Values of work function and surface energy in films with (110) faces

Calculations with PBEsol, run in VASP, provide the work function and surface energy of the 12 films with (110) faces below.

| crystal | crystal structure | film | work function (eV) | surface energy (J/m²) |
|---|---|---|---|---|
| Fe4CoPt5(110) | P4/mmm | 5.7 Å | 5.129 | 2.6 |
| SiN2(110) | Pa-3 | 4.7 Å | 5.126 | 4.6 |
| Nb2GaRh(110) | Pmmm | 11.6 Å | 4.747 | 2.0 |
| GaN(110) | rock salt | 7.5 Å | 4.737 | 2.0 |
| Cr3Te4(110) | C2/m | 3.7 Å | 4.614 | 0.6 |
| TaMn2Al(110) | Heusler | 4.2 Å | 4.541 | 2.6 |
| TiRu2Sn(110) | Heusler | 6.6 Å | 4.439 | 2.3 |
| WSiGe(110) | I4mm | 6.9 Å | 4.430 | 2.2 |
| InPbTe2(110) | P4/mmm | 9.5 Å | 4.373 | 0.2 |
| Al3InCu2(110) | Fmm2 | 8.6 Å | 4.248 | 1.1 |
| Li3Ag2(110) | P4/mmm | 6.7 Å | 3.541 | 0.7 |
| NaBi(110) | P4/mmm | 14.4 Å | 3.167 | 0.4 |

A larger work function generally goes along with a higher surface energy in this table, although the trend is not strict. One exception involves Nb2GaRh(110) and TaMn2Al(110). The work function of Nb2GaRh(110) (4.747 eV) exceeds that of TaMn2Al(110) (4.541 eV), while its surface energy (2.0 J/m²) is lower than that of TaMn2Al(110) (2.6 J/m²). The work function hardly differs between Cr3Te4(110) and TaMn2Al(110), at 4.614 eV and 4.541 eV, while the surface energy differs clearly, at 0.6 J/m² and 2.6 J/m².